Calculated maximum atomic spin moment and maximum gap near the Fermi level of point defects in crystals that contain nitrogen

Calculated maximum atomic spin moment and maximum gap near the Fermi level are given below for 7 point defects in crystals that contain nitrogen. All values were obtained with PBE using GPAW 26.7.0.

```
crystal	crystal structure	defect	max. spin moment of an atom (μB)	max. gap near the Fermi level (eV)
Si3N4	P31c	N vacancy (site 1 of 4), cell of 27 atoms	0.21	1.493
Si5GeN8	I-4	N vacancy (next to 1 Ge and 2 Si), cell of 27 atoms	0.16	1.222
AlN	wurtzite	Sn-doped, cell of 36 atoms	0.14	2.811
ScAlN2	P3m1	O-doped, cell of 36 atoms	0.12	2.434
ScAl3N4	Pmm2	N vacancy (next to 2 Al and 2 Sc), cell of 31 atoms	0.12	0.924
Si2GeN4	P2_1/m	S-doped, cell of 28 atoms	0.12	1.647
Ge3N4	I-43d	Ga-doped, cell of 28 atoms	0.04	1.439
```

In this table there is no clear relation between the maximum gap near the Fermi level and the maximum atomic spin moment. The 3 crystals that contain silicon have a mean maximum atomic spin moment of 0.16 μB. For the remainder the mean is 0.10 μB.